Calculated density of states near the Fermi level, formation energy, density and volume per atom for crystals that contain gold

For 12 crystals that contain gold, the table gives the density of states near the Fermi level, formation energy, density and volume per atom as calculated with PBE+D3(BJ) using VASP 6.6.1.

| crystal | DOS within 0.2 eV of the Fermi level (states/eV per atom) | formation energy (eV/atom) | density (g/cm³) | volume per atom (Å³) |
|---|---|---|---|---|
| AlAuBr4 (R-3m) | 0.925 | -0.496 | 6.00 | 25.06 |
| AlAuI4 (R-3m) | 0.905 | -0.423 | 6.53 | 31.00 |
| In2AuBi2 (I4mm) | 0.527 | 0.000 | 10.85 | 25.86 |
| AuSbPI (Pmc2_1) | 0.511 | 0.060 | 8.13 | 24.35 |
| Au2Hg2O5 (P-3m1) | 0.427 | 0.114 | 11.92 | 13.54 |
| InAuSbCl (Pmn2_1) | 0.372 | -0.215 | 8.12 | 23.99 |
| TlAuS2 (P3m1) | 0.356 | -0.030 | 7.64 | 25.29 |
| AlAuPI (R3m) | 0.352 | -0.171 | 7.51 | 21.11 |
| AgAu3 (P-3m1) | 0.281 | -0.027 | 16.93 | 17.13 |
| AlAuPBr (R3m) | 0.277 | -0.245 | 6.95 | 20.01 |
| InAuAsCl (Pmn2_1) | 0.213 | -0.176 | 7.58 | 23.13 |
| Li2AuSb (F-43m) | 0.075 | -0.587 | 8.16 | 16.92 |

As a rule, the density of states near the Fermi level is higher where the volume per atom is larger, with some exceptions. One exception is InAuAsCl. It has a larger volume per atom than Au2Hg2O5, 23.13 Å³ against 13.54 Å³, but a lower density of states near the Fermi level, 0.213 states/eV per atom against 0.427 states/eV per atom. The volume per atom hardly separates AlAuBr4 from TlAuS2 (25.06 Å³ against 25.29 Å³), while the density of states near the Fermi level does (0.925 states/eV per atom against 0.356 states/eV per atom).